## Films that contain lithium compared by surface energy and band gap

Calculations with PBEsol in GPAW supplied the surface energy and band gap shown for the 10 films that contain lithium in this table.

```
crystal         crystal structure    film  surface energy (J/m²)  band gap (eV)
LiTiFePt(110)               F-43m   8.3 Å                   1.77          0.000
LiInAgPd(110)               F-43m   6.8 Å                   1.08          0.000
LiH(110)                rock salt   9.9 Å                   0.80          2.694
Li2ZnGe(110)                F-43m   8.6 Å                   0.73          0.000
LiAg(110)               CsCl type  13.2 Å                   0.72          0.000
Li2AgP(0001)             P6_3/mmc  11.4 Å                   0.49          0.000
Li2HCl(11-20)                R-3m   5.0 Å                   0.42          3.242
LiI(110)                rock salt  17.0 Å                   0.23          3.734
Li2BrCl(11-20)               P3m1   4.0 Å                   0.19          5.506
LiTeH(110)                 Pmc2_1  11.2 Å                   0.16          2.217
```

On the whole, the surface energy runs against the band gap. Where the band gap is larger, the surface energy is usually lower. Compare LiH(110) with Li2AgP(0001). The former has the larger band gap, 2.694 eV against 0.000 eV, but its surface energy is higher, 0.80 J/m² against 0.49 J/m². A mean band gap of 0.000 eV is found for the 3 crystals that contain silver, compared with 2.485 eV for all other entries.